**The volume per atom, band gap and density of some crystals that contain rubidium**

The table gives calculated values for 9 crystals that contain rubidium. It shows the volume per atom, band gap and density. We used PBE+D4 in CP2K for all of them.

| crystal | structure | volume per atom (Å³) | band gap (eV) | density (g/cm³) |
|---|---|---|---|---|
| RbKBi2O4 | C2 | 20.55 | 1.749 | 6.1 |
| Rb2NaBiF6 | P4/mmm | 20.16 | 3.270 | 4.3 |
| Cs2Rb2BrCl3 | P4mm | 35.25 | 4.625 | 3.7 |
| Rb2CuSbCl6 | P-3m1 | 28.06 | 1.486 | 3.4 |
| RbBr | rock salt | 41.90 | 4.222 | 3.3 |
| RbNaBr2 | P4/mmm | 35.99 | 3.610 | 3.1 |
| RbNa3Br4 | Pm-3m | 31.95 | 3.631 | 3.1 |
| CsRb3H4 | Pm-3m | 28.02 | 2.485 | 2.9 |
| RbCl | rock salt | 36.69 | 4.888 | 2.7 |

There is a trend in the table. Crystals with a larger volume per atom tend to have a larger band gap. The trend does not hold for Rb2CuSbCl6 and Rb2NaBiF6. Rb2CuSbCl6 has a volume per atom of 28.06 Å³ and Rb2NaBiF6 one of 20.16 Å³. Still, the band gap of Rb2CuSbCl6 is smaller: 1.486 eV against 3.270 eV.

The mean volume per atom is 36.27 Å³ for the 4 crystals that contain bromine. It is 26.70 Å³ for the other crystals. RbBr has the largest volume per atom in the table, at 41.90 Å³. Rb2NaBiF6 has the smallest volume per atom, at 20.16 Å³.